**Distance to the site's neighbours and change in volume per atom of point defects in crystals that contain tellurium**

The 13 point defects in crystals that contain tellurium in the table come with their distance to the site's neighbours and change in volume per atom. These are MACE-MPA-0 results from MACE.

| crystal | crystal structure | defect | mean distance to neighbours (Å) | change in volume (%) |
|---|---|---|---|---|
| Ag3BiTe4 | C2/m | S-doped, cell of 24 atoms | 2.897 | -1.597 |
| LaTeCl | Pnma | 12.5% Br | 3.584 | -1.492 |
| Sc2Ge3Te3Se3 | C2/m | S-doped, cell of 33 atoms | 2.788 | -0.750 |
| Cd2TeSe | P-4m2 | As-doped, cell of 32 atoms | 2.619 | -0.028 |
| Zn2TeSe | P-4m2 | Bi-doped, cell of 32 atoms | 2.644 | 0.278 |
| Zn5TeSe2S2 | I-4m2 | 20% Al | 2.354 | 0.402 |
| MgMnTe2 | P-4m2 | In-doped, cell of 32 atoms | 2.894 | 0.408 |
| HgZnTe2 | P-4m2 | 12.5% Bi | 2.782 | 0.418 |
| MgZnCdTe3 | P3m1 | Bi-doped, cell of 36 atoms | 2.875 | 0.451 |
| HfTeF2 | P4/mmm | Zr-doped, cell of 32 atoms | 2.141 | 0.545 |
| MgTe | wurtzite | Sb-doped, cell of 36 atoms | 2.739 | 0.918 |
| Ti3Te2Se2 | Pm | 25% Br | 2.786 | 0.948 |
| Cd5Te3Se2 | I-4m2 | 10% Sb | 3.077 | 2.978 |

- In these crystals, change in volume per atom and distance to the site's neighbours do not appear to be related in any clear way.
- The largest change in volume per atom in the table belongs to Cd5Te3Se2 with 10% Sb, at 2.978 %. The smallest belongs to S-doped Ag3BiTe4, at -1.597 %.
- The mean change in volume per atom is 1.134 % for the 3 crystals that contain cadmium. It is 0.008 % for all other entries.